**Computed band gaps for crystals of space group I-42d**

This table lists the band gaps of 12 crystals of space group I-42d, calculated with HISS in the unnamed plane-wave code. The structures used here come from an earlier relaxation with r2SCAN. Unlike the other columns, the mean atomic mass is simply worked out from each formula.

| crystal | mean atomic mass (u) | band gap (eV) |
|---|---|---|
| CdPbP2 | 95.4 | 0.36 |
| GaAuSe2 | 106.2 | 0.59 |
| CdGeAs2 | 83.7 | 0.78 |
| BeGeAs2 | 57.9 | 1.56 |
| GaCuSe2 | 72.8 | 1.82 |
| GaAgSe2 | 83.9 | 1.83 |
| CdSiP2 | 50.6 | 2.27 |
| AlCuS2 | 38.7 | 3.63 |
| LiInS2 | 46.5 | 3.76 |
| CuPN2 | 30.6 | 4.00 |
| LiGaS2 | 35.2 | 4.77 |
| LiAlS2 | 24.5 | 5.01 |

At 5.01 eV, the band gap of LiAlS2 is the largest band gap here. The smallest band gap is that of CdPbP2, at 0.36 eV. The band gap and the mean atomic mass mostly move in opposite directions, so a larger band gap usually means a lower mean atomic mass. GaAgSe2 and BeGeAs2 go against the trend. With 1.83 eV against 1.56 eV, GaAgSe2 has the larger band gap, yet its mean atomic mass of 83.9 u is higher than the 57.9 u of BeGeAs2. For the 3 crystals that contain lithium, the mean band gap comes to 4.51 eV. The remaining crystals average 1.87 eV. Here the band gap falls steadily as one element moves down its group: LiAlS2 5.01 eV, LiGaS2 4.77 eV, LiInS2 3.76 eV.